This brief records the mean nearest-neighbour distance and work function calculated for 12 films that contain gallium. All values came from PBE calculations run in GPAW.

```
crystal          crystal structure                     film  mean nearest-neighbour distance (Å)  work function (eV)
BaGaCu2(11-20)                R-3m                    4.3 Å                                 2.68                 2.9
LiYGa(11-20)                     –   8 Å, Li at the surface                                 2.73                 3.4
Li3GaIn(11-20)                   –   9 Å, In at the surface                                 2.73                 3.8
Ga2Au(111)            antifluorite                    7.2 Å                                 2.67                 4.1
LiGa2Pd(110)               Heusler                    6.6 Å                                 2.65                 4.1
Ta2Ga3(100)                      –  10 Å, Ga at the surface                                 2.72                 4.2
Al3Ga(010)                    C2/m                   11.7 Å                                 2.82                 4.2
Ga2GeSn(100)                     –  11 Å, Ge at the surface                                 2.77                 4.2
Ga3SbS4(100)                I4/mmm                    5.5 Å                                 2.52                 4.2
TaNbGa6(010)                  C2/m                    9.6 Å                                 2.67                 4.3
Ti3Al10Ga2(100)                  –  11 Å, Ga at the surface                                 2.73                 4.4
HfGaAu(11-20)                P-6m2                    6.7 Å                                 2.74                 4.5
```

No clear relation between the work function and the mean nearest-neighbour distance appeared in this table. Of all entries, HfGaAu(11-20) gave the largest work function (4.5 eV) and BaGaCu2(11-20) the smallest (2.9 eV).